We calculated the minimum direct gaps of 15 crystals that contain zinc with PBEsol, using GPAW. The results are shown in the table below. The mean atomic mass in the table comes from the formula of each crystal, not from the calculations.

| crystal | structure | minimum direct gap (eV) | mean atomic mass (u) |
|---|---|---|---|
| ZnTl2GeSe4 | I-42m | 0.18 | 107.8 |
| MgZnCdTe3 | P6_3mc | 0.97 | 97.5 |
| Zn3CdTe2Se2 | Pm | 0.56 | 90.2 |
| ZnGa2Te2Se2 | C2 | 0.95 | 88.3 |
| ZnHgS2 | P2 | 0.59 | 82.5 |
| Mg2ZnHgSe4 | Cm | 0.97 | 78.8 |
| MgZn2Se3 | Imm2 | 1.62 | 65.3 |
| Zn5Cd3S8 | P3m1 | 1.21 | 57.5 |
| Zn3P2 | P4_2/nmc | 0.24 | 51.6 |
| Zn2NCl | Pna2_1 | 2.08 | 45.1 |
| Zn2As2O7 | C2/m | 2.29 | 35.7 |
| Mg2ZnGeO4 | P4mm | 1.73 | 31.3 |
| MgZnO2 | I4_1/amd | 3.11 | 30.4 |
| TiZn2SiO6 | R3 | 2.84 | 30.3 |
| Mg3ZnO4 | C2/m | 3.66 | 25.3 |

Comparing any two crystals in the table, the one with the higher mean atomic mass will usually have the smaller minimum direct gap. This is a general pattern rather than a rule without exceptions. We can see an exception when we compare MgZnCdTe3 with Zn3P2. MgZnCdTe3 has the higher mean atomic mass (97.5 u against 51.6 u), and yet its minimum direct gap of 0.97 eV is larger than the 0.24 eV of Zn3P2.